**Elastic constant C11, elastic constant C44 and refractive index of crystals that contain carbon**

The table below lists the elastic constant C11, elastic constant C44 and refractive index of 11 crystals that contain carbon, as calculated with PBE in VASP 6.6.1.

\begin{tabular}{lrrrr}
\hline
crystal & structure & C11 (GPa) & C44 (GPa) & long-wavelength refractive index \\
\hline
SiGeC6 & P-4m2 & 594 & 275 & 2.71 \\
SiC & P6\_3mc & 487 & 158 & 2.67 \\
Si4GeC5 & I-4m2 & 475 & 227 & 2.69 \\
Si7GeC8 & P3m1 & 474 & 153 & 2.69 \\
Si5PbC6 & P31m & 414 & 127 & 2.92 \\
ZrSi5C6 & P31m & 374 & 120 & 3.02 \\
TiSiC2 & R3m & 337 & 30 & 3.62 \\
GeC & zinc blende & 311 & 185 & 2.84 \\
SiCO4 & F-43m & 234 & 99 & 1.52 \\
SiSn3C4 & P-43m & 232 & 130 & 3.07 \\
Rb2PdC2 & P-3m1 & 33 & 5 & 2.26 \\
\hline
\end{tabular}

Of the crystals listed, TiSiC2 has the highest refractive index, at 3.62, and SiCO4 the lowest refractive index, at 1.52. The table offers no clear connection between the refractive index of a crystal and its elastic constant C11.